Below are calculated values of the Debye temperature, mean nearest-neighbour distance and Young's modulus for 18 crystals that contain sulfur. The method throughout was PET-MAD-S 1.6, run in UPET 0.3.1. No calculation was needed for the mean atomic mass, which is fixed by the formula.

\begin{tabular}{lrrrrr}
\hline
crystal & structure & elastic Debye temperature (K) & mean atomic mass (u) & mean nearest-neighbour distance (Å) & Young's modulus (GPa) \\
\hline
Tl3AsSeS2 & Cm & 109.5 & 118.7 & 2.6066 & 18.42 \\
Sn6Te2Se3S & C2/m & 209.0 & 103.0 & 2.9945 & 56.96 \\
Cd3TeSeS & P3m1 & 183.6 & 96.0 & 2.6325 & 41.84 \\
MgCd5Se3S3 & P3m1 & 204.8 & 76.6 & 2.5600 & 43.39 \\
ZnSnSeS & P4/mmm & 272.0 & 73.8 & 2.7617 & 76.36 \\
ZnCd3SeS3 & Pm & 221.6 & 72.2 & 2.4531 & 49.11 \\
Ga2In2SeS3 & Pm & 241.0 & 68.0 & 2.4473 & 50.55 \\
Ba2MgWS6 & Fm-3m & 307.0 & 67.5 & 2.6007 & 86.42 \\
Zn4TeSeS2 & Amm2 & 289.9 & 66.5 & 2.4042 & 77.09 \\
ScInAg2S4 & I-4 & 173.3 & 63.0 & 2.4804 & 26.91 \\
Zn3Cd2SeS4 & R3m & 265.2 & 62.8 & 2.4066 & 62.33 \\
NbS & I4\_1md & 421.5 & 62.5 & 2.5296 & 175.68 \\
Zn5Cd2S7 & R3m & 295.4 & 55.4 & 2.3569 & 69.41 \\
NbMoS4 & Pmn2\_1 & 469.9 & 52.8 & 2.3848 & 160.87 \\
GaCuS2 & I-42d & 345.5 & 49.3 & 2.2962 & 87.36 \\
MgSnCS & R3m & 312.8 & 46.8 & 2.2187 & 65.31 \\
Mg2ZnSeS2 & Cm & 322.6 & 42.8 & 2.4024 & 62.29 \\
Be6TeS5 & Cm & 592.1 & 28.5 & 2.1277 & 149.82 \\
\hline
\end{tabular}

- The highest Young's modulus in the table belongs to NbS (175.68 GPa), and the lowest to Tl3AsSeS2 (18.42 GPa).
- By and large, the Debye temperature rises with the Young's modulus. Crystals whose Young's modulus is higher tend to have a Debye temperature that is higher.
- It does not hold for ZnSnSeS against Mg2ZnSeS2: Young's modulus 76.36 GPa against 62.29 GPa, but Debye temperature 272.0 K against 322.6 K, so the Debye temperature of ZnSnSeS is lower.
- Taking only the 10 crystals that contain selenium gives a mean Young's modulus of 53.83 GPa. The rest of the table gives 102.72 GPa.